Table of band gap, volume per atom and density of states near the Fermi level for crystals that contain rubidium

This table gives the band gap, volume per atom and density of states near the Fermi level of 11 crystals that contain rubidium as calculated with PBE in GPAW.

\begin{tabular}{lrrrr}
\hline
crystal & structure & band gap (eV) & volume per atom (Å³) & DOS within 0.2 eV of the Fermi level (states/eV per atom) \\
\hline
Rb2Ba3Sr3 & R3m & 0.00 & 64.796 & 1.454 \\
RbLaRu2O6 & P4/mmm & 0.00 & 12.564 & 0.696 \\
Rb4CuPBr3 & P-6m2 & 0.00 & 42.322 & 0.234 \\
RbLaAl2Ge2 & Pmm2 & 0.00 & 26.668 & 0.481 \\
RbSbP2 & Fd-3m & 0.00 & 47.355 & 0.960 \\
RbLaIrO4 & I4mm & 0.00 & 14.531 & 0.589 \\
Rb2MoCl6 & Fm-3m & 0.00 & 29.573 & 0.690 \\
Rb2WCl2F4 & P4/mmm & 0.00 & 22.722 & 0.908 \\
RbMnTe2 & I-4m2 & 0.00 & 35.281 & 0.424 \\
Rb2InAuI6 & P4/mmm & 0.00 & 42.636 & 0.115 \\
RbTl2Bi & Heusler & 0.00 & 35.632 & 0.183 \\
\hline
\end{tabular}

For this set of crystals, knowing the volume per atom says little about the density of states near the Fermi level. If only the 3 crystals that contain lanthanum are taken, the mean volume per atom is 17.921 Å³. For the crystals that remain it is 40.040 Å³.

As is usual for PBE, the calculated band gaps are likely to be smaller than measured ones.